## Longitudinal speed of sound, mean nearest-neighbour distance, transverse speed of sound and Poisson's ratio of selected crystals that contain yttrium

The table lists the longitudinal speed of sound, mean nearest-neighbour distance, transverse speed of sound and Poisson's ratio of 13 crystals that contain yttrium, calculated at the PBEsol level with VASP 6.6.1.

```
crystal           structure  longitudinal speed of sound (km/s)  mean nearest-neighbour distance (Å)  transverse speed of sound (km/s)  Poisson's ratio
YSc2Al3N6              C2/m                                9.37                                2.049                             5.601           0.2225
Y3Sc2AlN6              P2/m                                8.12                                2.259                             4.786           0.2335
YCuO3      cubic perovskite                                7.09                                2.022                             3.733           0.3084
Ba2YNbO6              Fm-3m                                6.46                                2.211                             3.646           0.2665
YNi2Si2              I4/mmm                                6.43                                2.428                             3.531           0.2843
YGaCu2O4              P-3m1                                5.71                                1.901                             2.522           0.3789
YAlAs2               P4/mmm                                5.07                                2.772                             2.781           0.2852
YP              zinc blende                                4.52                                2.695                             1.395           0.4474
YCuTeO                 Pmm2                                4.46                                2.264                             2.255           0.3282
LuYZnOs               F-43m                                3.93                                2.931                             1.994           0.3272
Y3In2Ag               P-3m1                                3.86                                3.141                             1.892           0.3423
YPb3S4                Pm-3m                                3.65                                2.908                             1.746           0.3514
K3La2YTe6              C2/m                                3.23                                3.203                             1.848           0.2565
```

Crystals with a higher longitudinal speed of sound tend to have a smaller mean nearest-neighbour distance. This tendency is not without exceptions. Although Y3Sc2AlN6 has the higher longitudinal speed of sound (8.12 km/s against 5.71 km/s for YGaCu2O4), its mean nearest-neighbour distance of 2.259 Å is larger than that of YGaCu2O4, 1.901 Å. The mean nearest-neighbour distance ranges from 1.901 Å for YGaCu2O4 to 3.203 Å for K3La2YTe6.